### Calculated formation energy and volume per atom for crystals that contain indium

For 12 crystals that contain indium, we calculated the formation energy and volume per atom with PBEsol+D3(BJ) in SIESTA 5.4.2, and the results are gathered in the table below. The mean atomic mass is not a calculated result. It follows directly from the chemical formula.

| crystal | mean atomic mass (u) | formation energy (eV/atom) | volume per atom (Å³) |
|---|---|---|---|
| AlIn5N6 (P3m1) | 57.1 | −0.3851 | 14.634 |
| GaIn4Sb2As3 (Cm) | 99.7 | −0.0985 | 29.019 |
| Ga2InP3 (Imm2) | 57.9 | −0.2742 | 21.564 |
| CsInF3 (Fm-3m) | 60.9 | −2.6626 | 19.826 |
| AlIn2Sb3 (I-4m2) | 103.7 | −0.0026 | 32.091 |
| GaInP2 (P3m1) | 61.6 | −0.2038 | 22.524 |
| In3P2N (P3m1) | 70.1 | −0.0091 | 21.766 |
| InH3NF3 (Aem2) | 23.6 | −1.6412 | 10.319 |
| In4Sb2AsP (Pm) | 101.1 | −0.0536 | 30.043 |
| AlIn5As6 (P3m1) | 87.6 | −0.1742 | 26.945 |
| In5As2P3 (R3m) | 81.7 | −0.1427 | 26.216 |
| MgIn2S4 (spinel) | 54.6 | −0.9830 | 22.126 |

Crystals with a larger volume per atom mostly have a higher mean atomic mass as well, although this is a tendency rather than a strict rule. Not every pair follows this. Although MgIn2S4 has a larger volume per atom than CsInF3 (22.126 Å³ against 19.826 Å³), its mean atomic mass is lower (54.6 u against 60.9 u). Averaged over the 3 crystals that contain nitrogen, the volume per atom is 15.573 Å³, compared with 25.595 Å³ for the remaining crystals. The largest volume per atom in the table belongs to AlIn2Sb3 (32.091 Å³). The smallest volume per atom belongs to InH3NF3 (10.319 Å³).